### Computed formation energy, bulk modulus and minimum optical phonon frequency for a set of crystals of space group C2

Calculations with PBE in the unnamed code provided the formation energy, bulk modulus and minimum optical phonon frequency of 13 crystals of space group C2, which are presented in the following table. It should be added that the mean atomic mass follows from the formula alone and is not an outcome of the calculations.

```
crystal,formation energy (eV/atom),bulk modulus (GPa),mean atomic mass (u),min. optical phonon at Γ (cm⁻¹)
LaYTa2O8,-3.23,132.5,60,97.11
YScTa2O8,-3.18,154.2,52,104.43
Si2GeO6,-2.37,37.0,25,114.31
YScN2,-1.74,173.9,40,79.13
AuB3O6,-1.67,88.5,33,127.32
Sc4AlGaN6,-1.39,203.4,30,138.88
ScInN2,-0.73,177.5,47,121.85
Al2AsP,-0.56,74.7,40,97.89
Ga3In2P5,-0.35,69.0,59,84.64
In2AsP,-0.24,53.6,84,51.97
Ga3In2N5,-0.18,149.1,51,134.64
Ga3In2Sb5,-0.14,41.2,105,53.38
CuAuSn4Bi4,0.02,50.1,157,25.00
```

Crystals with a higher minimum optical phonon frequency tend to have a lower mean atomic mass, although the trend is not without exceptions. An exception is YScTa2O8. Its minimum optical phonon frequency (104.43 cm⁻¹) is higher than that of YScN2 (79.13 cm⁻¹), yet its mean atomic mass, 52 u, is higher than the 40 u of YScN2. A further exception concerns Ga3In2N5 and Si2GeO6: Ga3In2N5 has the higher minimum optical phonon frequency (134.64 cm⁻¹ against 114.31 cm⁻¹), yet its mean atomic mass is higher than that of Si2GeO6 (51 u against 25 u).